The following table gives calculated values of lattice parameter c and volume per atom for 6 crystals of space group Pbcm that contain aluminium. All values were obtained with PBE in VASP 6.6.1.

```
crystal   c (Å)  volume per atom (Å³)
Sm2AlFe   5.788                 22.70
Lu2MnAl   5.362                 21.47
Zr2AlFe   5.158                 18.08
SmAl3Fe2  5.257                 16.81
HfAl2Ni2  5.165                 14.38
HfAl2Co2  5.122                 14.17
```

The table shows a broad tendency for the lattice parameter c to follow the volume per atom: where the volume per atom is larger, the lattice parameter c is usually larger too. One departure concerns Zr2AlFe and SmAl3Fe2. With a volume per atom of 18.08 Å³, Zr2AlFe exceeds SmAl3Fe2 (16.81 Å³), while its lattice parameter c, at 5.158 Å, is smaller than that of SmAl3Fe2, at 5.257 Å. Of the crystals listed, Sm2AlFe has the largest lattice parameter c, at 5.788 Å, and HfAl2Co2 the smallest lattice parameter c, at 5.122 Å.